# Crystals that contain silver and their formation energy, mean nearest-neighbour distance and effective hole mass

The table below lists the formation energy, mean nearest-neighbour distance and effective hole mass of 16 crystals that contain silver, all calculated with HSE06 in the unnamed code.

```json
[
  {"crystal": "Ag3P (ReO3 type)", "formation energy (eV/atom)": 0.11, "mean nearest-neighbour distance (Å)": 2.41, "hole mass (mₑ)": 0.7},
  {"crystal": "VAg3Te4 (P-43m)", "formation energy (eV/atom)": -0.26, "mean nearest-neighbour distance (Å)": 2.64, "hole mass (mₑ)": 0.5},
  {"crystal": "CdAg2GeTe4 (I-42m)", "formation energy (eV/atom)": -0.27, "mean nearest-neighbour distance (Å)": 2.69, "hole mass (mₑ)": 0.2},
  {"crystal": "Ag2HgSnSe4 (I-42m)", "formation energy (eV/atom)": -0.34, "mean nearest-neighbour distance (Å)": 2.60, "hole mass (mₑ)": 0.1},
  {"crystal": "GaAgHg2Te4 (I-42m)", "formation energy (eV/atom)": -0.34, "mean nearest-neighbour distance (Å)": 2.71, "hole mass (mₑ)": 0.1},
  {"crystal": "CdAgAuSiS4 (I-4)", "formation energy (eV/atom)": -0.47, "mean nearest-neighbour distance (Å)": 2.29, "hole mass (mₑ)": 0.9},
  {"crystal": "AgGaS2 (P3m1)", "formation energy (eV/atom)": -0.48, "mean nearest-neighbour distance (Å)": 2.45, "hole mass (mₑ)": 0.5},
  {"crystal": "GaAg2BS4 (I-4)", "formation energy (eV/atom)": -0.49, "mean nearest-neighbour distance (Å)": 2.14, "hole mass (mₑ)": 0.8},
  {"crystal": "Zn2GaAgTe4 (I-42m)", "formation energy (eV/atom)": -0.51, "mean nearest-neighbour distance (Å)": 2.66, "hole mass (mₑ)": 0.3},
  {"crystal": "Al6Ag2As3PTe4 (Fmm2)", "formation energy (eV/atom)": -0.54, "mean nearest-neighbour distance (Å)": 2.53, "hole mass (mₑ)": 0.6},
  {"crystal": "Al3AgAs2Se2 (P-4m2)", "formation energy (eV/atom)": -0.68, "mean nearest-neighbour distance (Å)": 2.47, "hole mass (mₑ)": 0.4},
  {"crystal": "Al2AgAuS4 (P3m1)", "formation energy (eV/atom)": -0.75, "mean nearest-neighbour distance (Å)": 2.39, "hole mass (mₑ)": 0.7},
  {"crystal": "LiGa2AgSe4 (I-4)", "formation energy (eV/atom)": -0.81, "mean nearest-neighbour distance (Å)": 2.47, "hole mass (mₑ)": 0.5},
  {"crystal": "AlAgS2 (P3m1)", "formation energy (eV/atom)": -0.83, "mean nearest-neighbour distance (Å)": 2.41, "hole mass (mₑ)": 0.7},
  {"crystal": "Ca2GaAgSe4 (I-42m)", "formation energy (eV/atom)": -1.23, "mean nearest-neighbour distance (Å)": 2.57, "hole mass (mₑ)": 2.1},
  {"crystal": "ScAgO2 (R-3m)", "formation energy (eV/atom)": -2.40, "mean nearest-neighbour distance (Å)": 2.09, "hole mass (mₑ)": 0.7}
]
```

On the whole, crystals with a larger effective hole mass have a smaller mean nearest-neighbour distance, though there are exceptions. The tendency does not always hold. For Ca2GaAgSe4 the effective hole mass is 2.1 mₑ, for Ag3P it is 0.7 mₑ. The mean nearest-neighbour distance of Ca2GaAgSe4 is 2.57 Å, which is larger than the 2.41 Å of Ag3P.